## Formation energy and band gap of crystals that contain zirconium

The unnamed code was used to calculate formation energy and band gap at the r2SCAN level for 10 crystals that contain zirconium, and the table reports the values obtained.

```
crystal	structure	formation energy (eV/atom)	band gap (eV)
ZrTaSi	Ima2	-0.680	0.00
ZrRu	CsCl type	-0.729	0.00
ZrRuSi	Pnma	-0.989	0.00
ZrNb3N4	P-6m2	-1.438	0.00
ZrHf2NbN4	P4/mmm	-1.707	0.00
ZrSiGeSnO8	P-1	-2.468	3.17
ZrHfPb2O6	Fm-3m	-2.691	2.89
BaSrZrSnO6	P4/nmm	-3.040	5.03
ZrTiO4	P2/c	-3.490	3.25
Zr3TiO8	C222	-3.594	3.40
```

Mean band gap: 3.55 eV for the 5 crystals that contain oxygen, 0.00 eV for the remaining crystals. On the whole, band gap decreases as formation energy increases. Entries with a higher formation energy mostly show a smaller band gap. The tendency does not hold for ZrSiGeSnO8 compared with ZrHfPb2O6. Although the formation energy of ZrSiGeSnO8 is higher (-2.468 eV/atom against -2.691 eV/atom), its band gap, 3.17 eV, is larger than the 2.89 eV of ZrHfPb2O6.